### Mean nearest-neighbour distance, Poisson's ratio, shear modulus and transverse speed of sound for crystals of space group P1

The values in the table are not measured but calculated: mean nearest-neighbour distance, Poisson's ratio, shear modulus and transverse speed of sound for 17 crystals of space group P1, obtained with PET-OMat-S in UPET.

```
crystal	mean nearest-neighbour distance (Å)	Poisson's ratio	shear modulus (GPa)	transverse speed of sound (km/s)
TaNb2W3	2.767	0.37	66.79	2.122
Al8AgAu4Pt3	2.555	0.35	37.17	1.896
Cd4TeSe2S	2.652	0.35	14.72	1.677
ZnCd5W2N8	2.019	0.35	39.26	2.283
Nb2PtIrW2Mo2	2.595	0.33	95.09	2.568
ZrHfNbNiSi4	2.481	0.32	58.62	2.886
Si3Ge2Sn2PbC4	2.071	0.31	37.40	2.539
SiSn6Pb5	2.843	0.31	13.54	1.444
Ba4Sn3PbS8	2.778	0.29	10.92	1.552
BeCu2GeTeSe3	2.347	0.29	29.63	2.345
Zn4SiGe2SnN8	1.896	0.26	89.84	3.942
Mg2AsP7	2.296	0.26	30.92	3.337
AlGa3Sb2As2	2.542	0.25	32.11	2.571
Ga6As3PN2	2.150	0.24	52.84	3.166
AlGa10InSb8As4	2.587	0.24	29.29	2.383
Mg3ZnSi4N8	1.834	0.24	108.69	5.579
Si8Ge3Sn	2.395	0.22	50.37	3.797
```

If we order the crystals by transverse speed of sound, the shear modulus mostly increases along the list as well. Check Mg2AsP7 and TaNb2W3 for yourself. Mg2AsP7 has the higher transverse speed of sound (3.337 km/s, against 2.122 km/s for TaNb2W3), yet its shear modulus (30.92 GPa) is lower than that of TaNb2W3 (66.79 GPa). Splitting the table helps: the 3 crystals that contain zinc average 79.26 GPa in shear modulus, while the others average 39.96 GPa. Of the crystals in the table, Mg3ZnSi4N8 has the highest shear modulus, 108.69 GPa, and Ba4Sn3PbS8 the lowest, 10.92 GPa. Nb2PtIrW2Mo2 and Si3Ge2Sn2PbC4 have nearly the same transverse speed of sound (2.568 km/s and 2.539 km/s), but clearly different shear moduli (95.09 GPa and 37.40 GPa).